**Volume per atom and density, crystals of space group Pm**

This table gives 10 crystals of space group Pm with their volume per atom and density, calculated in VASP with PBE.

```
crystal      volume per atom (Å³)  density (g/cm³)
ZrSi5N8                      11.7             3.49
LaYTi2O6                     13.2             5.26
Sc3Al3In2N8                  13.3             4.36
SrZrHfPbO6                   14.6             7.51
Ta2WMoP4                     15.5            10.28
HfNb3Si3Ge                   16.2             7.84
Al12SbAs9P2                  23.6             3.47
NaLaAl2As2                   24.8             4.09
AlGa4In3As8                  25.9             5.02
Sb4Te4SeS                    32.8             5.61
```

The density of Ta2WMoP4, 10.28 g/cm³, is the highest in the table. That of Al12SbAs9P2, 3.47 g/cm³, is the lowest. No clear relation between volume per atom and density shows in this table. The mean atomic mass divided by the volume per atom gives the density. In u and Å³, the factor 1.6605 converts it to g/cm³. Crystals that contain aluminium (4 of them) average 4.24 g/cm³ in density. The others average 6.67 g/cm³.